This table lists the minimum direct gap and shear modulus of 7 crystals that contain sulfur. All values were calculated with r2SCAN in the unnamed plane-wave code.

| crystal | minimum direct gap (eV) | shear modulus (GPa) |
|---|---|---|
| Li3NbS4 (P-43m) | 3.4 | 7 |
| Na2S (P6_3/mmc) | 2.5 | 11 |
| InPS4 (I-4) | 2.9 | 13 |
| Cd5Se2S3 (I-4m2) | 1.3 | 16 |
| PtTeS (F-43m) | 1.0 | 25 |
| ReTeS (F-43m) | 0.8 | 48 |
| FeS2 (Pnnm) | 1.7 | 136 |

Start with the extremes. FeS2 has the highest shear modulus in the table, at 136 GPa. Li3NbS4 has the lowest, at 7 GPa. A rough rule holds in this set. A higher shear modulus tends to come with a smaller minimum direct gap. Treat it as a tendency only. The trend does not hold for every pair. Compare FeS2 with PtTeS. The shear modulus of FeS2 is 136 GPa, that of PtTeS is 25 GPa. But the minimum direct gap of FeS2 is larger, at 1.7 eV against 1.0 eV.